# Computed values of lattice parameter c and lattice parameter b in crystals of space group Pbcn

The workflow computed lattice parameter c and lattice parameter b for 9 crystals of space group Pbcn. It used PET-OMat-S+D3(BJ) as the method and UPET 0.3.1 as the program. The results are collected in the following table. The mean atomic mass is not a calculated result. It follows directly from the chemical formula.

| crystal | c (Å) | mean atomic mass (u) | b (Å) |
|---|---|---|---|
| PbO2 | 5.513 | 79.7 | 6.0151 |
| La2O3 | 6.213 | 65.2 | 6.1689 |
| In2O3 | 5.649 | 55.5 | 5.5634 |
| SnO2 | 5.283 | 50.2 | 5.7966 |
| Y2O3 | 5.863 | 45.2 | 5.7573 |
| Ga2O3 | 5.155 | 37.5 | 5.0538 |
| ZnF2 | 5.217 | 34.5 | 5.7360 |
| TiO2 | 4.905 | 26.6 | 5.5345 |
| Al2O3 | 4.950 | 20.4 | 4.8194 |

The lattice parameter b is largest for La2O3 (6.1689 Å) and smallest for Al2O3 (4.8194 Å). Crystals with a larger lattice parameter b mostly have a higher mean atomic mass as well. The tendency does not hold for every pair. For Y2O3, the lattice parameter b is larger than for In2O3 (5.7573 Å and 5.5634 Å), but the mean atomic mass is lower (45.2 u and 55.5 u). Going down the group in the series Al2O3 4.8194 Å, Ga2O3 5.0538 Å, In2O3 5.5634 Å, the lattice parameter b increases at every step.